# Volume per atom and minimum direct gap in a set of crystals that contain germanium

For 11 crystals that contain germanium, I calculated volume per atom and minimum direct gap with RPBE in GPAW, and the table collects them.

```
crystal	volume per atom (Å³)	minimum direct gap (eV)
TiGe (zinc blende)	25.70	0.308
Si2GeSnO8 (Cmm2)	9.77	1.954
Si7Ge (Amm2)	21.27	0.755
SiGe (R-3m)	22.56	0.385
Si3Ge5 (P-43m)	23.02	0.619
Si5GeC6 (P31m)	11.01	2.456
TiPtGe (half-Heusler)	18.23	1.679
TiGeO4 (Cmmm)	10.50	1.206
SiGeO4 (Cmmm)	9.12	2.407
Si3Ge (Fmm2)	22.94	0.491
GeO2 (P3_221)	15.16	3.136
```

By and large, the minimum direct gap is smaller for crystals whose volume per atom is larger. An exception shows up with GeO2, whose volume per atom of 15.16 Å³ is larger than that of Si2GeSnO8 (9.77 Å³). Its minimum direct gap, 3.136 eV, is nonetheless larger than the 1.954 eV of Si2GeSnO8. Averaged over the 4 crystals that contain oxygen, the volume per atom is 11.14 Å³, compared with 20.68 Å³ for the rest. For SiGeO4 the volume per atom is 9.12 Å³, the smallest in the set, whereas TiGe reaches 25.70 Å³, the largest.